### Minimum optical phonon frequency and longitudinal speed of sound in a set of crystals that contain indium

This table gathers calculated minimum optical phonon frequency and longitudinal speed of sound for 7 crystals that contain indium. The calculations were done in SIESTA with vdW-DF-cx. The column with the mean atomic mass needs no calculation, since the formula fixes it.

```
crystal	structure	min. optical phonon at Γ (cm⁻¹)	mean atomic mass (u)	longitudinal speed of sound (km/s)
Li2InNi	F-43m	155.3	46.8	4.4
InWO4	Cmmm	71.4	60.4	5.9
In2SbP	P-4m2	43.5	95.6	4.0
YIn3	Cu3Au type	95.9	108.3	3.7
ScInN2	R-3m	138.6	46.9	7.2
Sc2GaInS6	R3	71.3	46.7	5.7
Sc2GaInSe6	R3	58.1	74.8	4.4
```

Of the crystals in the table, ScInN2 has the highest longitudinal speed of sound, at 7.2 km/s, and YIn3 has the lowest longitudinal speed of sound, at 3.7 km/s. Crystals with a higher longitudinal speed of sound mostly have a lower mean atomic mass. InWO4 and Li2InNi go against this. Although InWO4 has the higher longitudinal speed of sound of the two, 5.9 km/s against 4.4 km/s, its mean atomic mass is higher, 60.4 u against 46.8 u. The 3 crystals that contain scandium have a mean longitudinal speed of sound of 5.8 km/s, the others one of 4.5 km/s.